# Calculated band gaps for crystals of space group P-6 that contain germanium

For 7 crystals of space group P-6 that contain germanium, the table reports the band gaps, computed at the LDA level in SIESTA. Structural relaxation was carried out separately, with r2SCAN, before the properties were computed. The mean atomic mass is determined by the formula and is therefore independent of the method used.

\begin{tabular}{lrr}
\hline
crystal & mean atomic mass (u) & band gap (eV) \\
\hline
Pt6SiGe2 & 149.31 & 0.0 \\
Pt6Si2Ge & 144.36 & 0.0 \\
Hf3Ge3N8 & 61.82 & 1.5 \\
Ti3Co3Si2Ge & 49.91 & 0.0 \\
Ge3Sn3N8 & 49.01 & 0.8 \\
Zr3Ge3N8 & 43.12 & 1.4 \\
Si3Ge3N8 & 29.59 & 3.3 \\
\hline
\end{tabular}

In general, a higher mean atomic mass is accompanied by a smaller band gap, with some exceptions. The tendency does not hold for Hf3Ge3N8 and Ge3Sn3N8. Although the mean atomic mass of Hf3Ge3N8 is higher (61.82 u compared with 49.01 u), its band gap, 1.5 eV, is larger than that of Ge3Sn3N8, 0.8 eV. For the 4 crystals that contain nitrogen, the band gap averages 1.8 eV. The other crystals average 0.0 eV.